**Crystals that contain oxygen: maximum atomic spin moment and effective electron mass**

Calculations with r2SCAN in VASP 6.6.1 were performed for 6 crystals that contain oxygen, and the resulting maximum atomic spin moment and effective electron mass are collected in the table below. It should be noted that the mean atomic mass is taken from the formula rather than from the calculations.

```
crystal,mean atomic mass (u),max. spin moment of an atom (μB),electron mass (mₑ)
VSn3O8 (Immm),45,1.01,2.956
Mg3NiO4 (Pm-3m),24,1.53,1.431
Ca3Mn2O8 (R-3m),28,1.68,1.605
V2Si2O7 (Fd-3m),25,1.91,1.497
Ti2MnNiO6 (R3),31,4.40,2.612
MnCO3 (R-3c),23,4.56,1.364
```

Without exception, the ranking of the crystals by effective electron mass matches their ranking by mean atomic mass. The largest effective electron mass in the table is found for VSn3O8 (2.956 mₑ), the smallest for MnCO3 (1.364 mₑ).